Calculations with RPBE in Quantum ESPRESSO gave the minimum direct gap and mean nearest-neighbour distance of 9 crystals that contain cadmium, which are listed in the table.

| crystal | structure | minimum direct gap (eV) | mean nearest-neighbour distance (Å) |
|---|---|---|---|
| CdSe | wurtzite | 0.6 | 2.7229 |
| CdPbTeSe | R3m | 0.9 | 3.0478 |
| In2CdO4 | spinel | 1.0 | 2.2311 |
| ZnCd2SeS2 | P3m1 | 1.1 | 2.5135 |
| MgCd2SeS2 | P3m1 | 1.5 | 2.5644 |
| BeCd2SeS2 | P3m1 | 1.5 | 2.3785 |
| Ga2CdO4 | spinel | 1.7 | 2.0745 |
| CdAl2O4 | spinel | 2.7 | 1.9996 |
| Sc2CdO4 | spinel | 2.8 | 2.1619 |

Of all entries, CdPbTeSe had the largest mean nearest-neighbour distance, at 3.0478 Å, and CdAl2O4 the smallest, at 1.9996 Å. A larger minimum direct gap tended to go with a smaller mean nearest-neighbour distance in this table. Not every pair followed it. MgCd2SeS2 had a larger minimum direct gap than In2CdO4 (1.5 eV against 1.0 eV), but a mean nearest-neighbour distance of 2.5644 Å, which was larger than the 2.2311 Å of In2CdO4.